Elastic constant C13, elastic constant C44 and volume per atom of crystals of space group R-3: calculated values

This table collects elastic constant C13, elastic constant C44 and volume per atom for 11 crystals of space group R-3, all obtained from SevenNet-0 calculations in SevenNet.

| crystal | C13 (GPa) | C44 (GPa) | volume per atom (Å³) |
|---|---|---|---|
| Ta3RuO8 | 165 | 70.0 | 10.85 |
| Li2NbBiO6 | 60 | 67.5 | 11.75 |
| Li2IrOsO6 | 109 | 66.2 | 10.13 |
| MgMnO3 | 93 | 58.5 | 10.10 |
| MgCoO3 | 78 | 40.8 | 9.68 |
| In2O3 | 66 | 38.2 | 14.07 |
| La2ScAlO6 | 93 | 36.0 | 12.31 |
| La2SnPbO6 | 37 | 28.8 | 16.55 |
| ZnSiO3 | 82 | 18.2 | 9.36 |
| La3Au4 | 56 | 16.2 | 26.13 |
| CsAuC2N2 | 9 | 3.3 | 31.47 |

Sorting by volume per atom shows a tendency: a larger volume per atom is usually paired with a lower elastic constant C13. Ta3RuO8 departs from the tendency relative to ZnSiO3: a larger volume per atom (10.85 Å³ against 9.36 Å³) with a higher elastic constant C13 (165 GPa against 82 GPa). The volume per atom ranges from 9.36 Å³ for ZnSiO3 to 31.47 Å³ for CsAuC2N2.